Computed ionisation energy and band gap for films that contain oxygen

Here we look at 9 films that contain oxygen. For each one, the ionisation energy and band gap were computed with PBEsol+D3, using SIESTA 5.4.2, and the results are collected in the table.

| crystal | crystal structure | film | ionisation energy (eV) | band gap (eV) |
|---|---|---|---|---|
| GeO2(0001) | P3_121 | 7.5 Å | 8.124 | 2.6 |
| In2Ge2O7(110) | C2/m | 16.0 Å | 7.293 | 1.4 |
| Si2N2O(010) | Cmc2_1 | 5.5 Å | 6.421 | 2.6 |
| Zn2CdO3(100) | Cmc2_1 | 10.1 Å | 6.292 | 1.1 |
| CdO(11-20) | wurtzite | 9.1 Å | 5.928 | 0.6 |
| ZnO(110) | zinc blende | 6.4 Å | 5.894 | 1.6 |
| In2O3(0001) | R-3c | 4.8 Å | 5.798 | 1.3 |
| K2Zn6O7(100) | P4_2/mnm | 10.8 Å | 5.162 | 1.2 |
| LaAuO2(11-20) | R-3m | 3.9 Å | 4.497 | 3.1 |

The largest band gap belongs to LaAuO2(11-20) (3.1 eV), the smallest to CdO(11-20) (0.6 eV). Knowing the ionisation energy of a crystal in this table tells you little about its band gap.